Calculated maximum zone-centre phonon frequency without LO shift, volume per atom and refractive index of crystals that contain germanium

All maximum zone-centre phonon frequency without LO shift, volume per atom and refractive index values in the following table come from r2SCAN calculations in the unnamed plane-wave code. The table covers 7 crystals that contain germanium.

```json
[
  {"crystal": "Zn2SiGeP4", "structure": "I-4", "max. phonon at Γ, no LO shift (cm⁻¹)": 472.3, "volume per atom (Å³)": 19.40, "long-wavelength refractive index": 3.17},
  {"crystal": "Ge3Se4O2", "structure": "P1", "max. phonon at Γ, no LO shift (cm⁻¹)": 793.8, "volume per atom (Å³)": 23.27, "long-wavelength refractive index": 2.53},
  {"crystal": "HfGeO4", "structure": "Cmmm", "max. phonon at Γ, no LO shift (cm⁻¹)": 820.1, "volume per atom (Å³)": 10.95, "long-wavelength refractive index": 2.08},
  {"crystal": "Si5GeN8", "structure": "Pm", "max. phonon at Γ, no LO shift (cm⁻¹)": 1059.5, "volume per atom (Å³)": 10.70, "long-wavelength refractive index": 2.03},
  {"crystal": "ThGeO4", "structure": "I4_1/a", "max. phonon at Γ, no LO shift (cm⁻¹)": 773.7, "volume per atom (Å³)": 12.77, "long-wavelength refractive index": 2.03},
  {"crystal": "GeO2", "structure": "Pbca", "max. phonon at Γ, no LO shift (cm⁻¹)": 851.6, "volume per atom (Å³)": 9.66, "long-wavelength refractive index": 1.98},
  {"crystal": "Cs4HfGeCl12", "structure": "R-3m", "max. phonon at Γ, no LO shift (cm⁻¹)": 325.0, "volume per atom (Å³)": 31.37, "long-wavelength refractive index": 1.66}
]
```

On the whole, volume per atom falls as maximum zone-centre phonon frequency without LO shift rises in this table, though not in every case. Compare Ge3Se4O2 with Zn2SiGeP4: with maximum zone-centre phonon frequency without LO shift values of 793.8 cm⁻¹ and 472.3 cm⁻¹, the maximum zone-centre phonon frequency without LO shift of Ge3Se4O2 is higher. Its volume per atom, however, is larger, at 23.27 Å³ against 19.40 Å³. The largest volume per atom in the table belongs to Cs4HfGeCl12 (31.37 Å³), the smallest to GeO2 (9.66 Å³).